Crystals that contain nitrogen: reflectance at 589 nm and band gap

For 10 crystals that contain nitrogen, reflectance at 589 nm and band gap were computed with PBEsol, using GPAW, and are collected below.

| crystal | reflectance at 589 nm (%) | band gap (eV) |
|---|---|---|
| Sn2PN3 (P2_1) | 38.5 | 0.0 |
| CuAsN2 (I-42d) | 33.2 | 0.0 |
| LuYN2 (P-3m1) | 28.8 | 0.0 |
| Al2AsN (Cm) | 32.3 | 1.3 |
| Y3AlN (Pm-3m) | 58.2 | 0.0 |
| Si2PN3 (P2_1) | 27.7 | 1.8 |
| Lu3AlN (Pm-3m) | 58.0 | 0.0 |
| ZrN (rock salt) | 92.9 | 0.0 |
| SiN2 (Pa-3) | 17.1 | 5.1 |
| Si5SnN8 (Pm) | 15.0 | 3.0 |

At the top of the range sits ZrN, with a reflectance at 589 nm of 92.9 %. Si5SnN8 is at the bottom with 15.0 %. As a rule, though with exceptions, the reflectance at 589 nm is lower in crystals whose band gap is larger. Compared with LuYN2, Al2AsN has a larger band gap, 1.3 eV against 0.0 eV, and nevertheless a higher reflectance at 589 nm, 32.3 % against 28.8 %. Among the 3 crystals that contain silicon, the mean reflectance at 589 nm comes to 19.9 %, while the others have a mean of 48.8 %.